# Survey of work function and density of states near the Fermi level in films that contain selenium

We ran PBEsol calculations in GPAW 26.7.0 for 7 films that contain selenium. The table gives the resulting work function and density of states near the Fermi level for each of them.

| crystal | crystal structure | film | work function (eV) | DOS within 0.2 eV of the Fermi level (states/eV per atom) |
|---|---|---|---|---|
| Ti2GaSeS2(100) | C2 | 3.5 Å | 4.08 | 0.77 |
| Zn3SeO2(10-10) | – | 8 Å, Se at the surface | 4.13 | 0.14 |
| Ta3W3Se2O10(100) | – | 10 Å, Se at the surface | 4.38 | 0.45 |
| MnCdSeS(11-20) | R3m | 5.7 Å | 4.47 | 0.38 |
| Ru3W3Se2O10(100) | – | 10 Å, Se at the surface | 4.73 | 0.51 |
| Pd4Se(001) | P-42_1c | 5.6 Å | 4.96 | 0.82 |
| Pb5Se2O8(010) | – | 15 Å, Se at the surface | 5.02 | 0.14 |

Across this set, knowing the density of states near the Fermi level of a crystal says little about its work function. The largest work function belongs to Pb5Se2O8(010) and the smallest work function to Ti2GaSeS2(100), with 5.02 eV and 4.08 eV respectively.